The table below lists the maximum atomic spin moments of 7 crystals of three elements, calculated with TPSS in VASP 6.6.1. The crystal structures were relaxed beforehand with another method, r2SCAN. The formula alone determines the mean atomic mass, so that column is not a result of the calculations.

\begin{tabular}{lrrr}
\hline
crystal & structure & max. spin moment of an atom (μB) & mean atomic mass (u) \\
\hline
Mg2Mn3O8 & C2/m & 2.760 & 26.26 \\
Mn3AlC & Pm-3m & 2.249 & 40.76 \\
AlFe3C & Pm-3m & 1.256 & 41.31 \\
MnRh2O4 & spinel & 4.238 & 46.39 \\
HfVO4 & P-42\_1m & 1.018 & 48.90 \\
CuWO4 & P-1 & 0.639 & 51.90 \\
HfVCo2 & P4/mmm & 1.114 & 86.82 \\
\hline
\end{tabular}

Start with the extremes: the maximum atomic spin moment is largest for MnRh2O4, at 4.238 μB, and smallest for CuWO4, at 0.639 μB. Compare the mean atomic mass and maximum atomic spin moment columns: a higher mean atomic mass tends to go with a smaller maximum atomic spin moment. Not every pair follows this. For MnRh2O4 and Mn3AlC the mean atomic mass is 46.39 u and 40.76 u, and the maximum atomic spin moment is 4.238 μB and 2.249 μB, so MnRh2O4 has the higher mean atomic mass but the larger maximum atomic spin moment. Mean maximum atomic spin moment: 3.082 μB for the 3 crystals that contain manganese, 1.007 μB for all others.